I calculated formation energy and lattice parameter a for 12 crystals of space group P4/mbm with mBEEF, using VASP. The results are collected in the table below.

| crystal | formation energy (eV/atom) | a (Å) |
|---|---|---|
| SiSeS | 0.50 | 5.92 |
| Mo3C2 | 0.33 | 6.07 |
| GeSeS | 0.15 | 5.99 |
| Al2Mo3 | 0.00 | 6.70 |
| SnSeS | -0.09 | 6.25 |
| PbSeS | -0.27 | 6.34 |
| Mo3B2 | -0.32 | 5.98 |
| Hf3B2 | -0.44 | 6.39 |
| Nb3B2 | -0.64 | 6.17 |
| Zr2WSi2 | -0.71 | 6.64 |
| Zr2TaSi2 | -0.81 | 6.80 |
| Zr2NbSi2 | -0.85 | 6.84 |

As a rule, the formation energy is lower where the lattice parameter a is larger, though not in every case. Al2Mo3 and Nb3B2 are an exception. Al2Mo3 has the larger lattice parameter a (6.70 Å against 6.17 Å). Yet its formation energy is higher, at 0.00 eV/atom against -0.64 eV/atom. The largest value of lattice parameter a in this set, 6.84 Å, is that of Zr2NbSi2. The smallest, 5.92 Å, is that of SiSeS. The series SiSeS 5.92 Å, GeSeS 5.99 Å, SnSeS 6.25 Å, PbSeS 6.34 Å shows the lattice parameter a rising at each step down the group.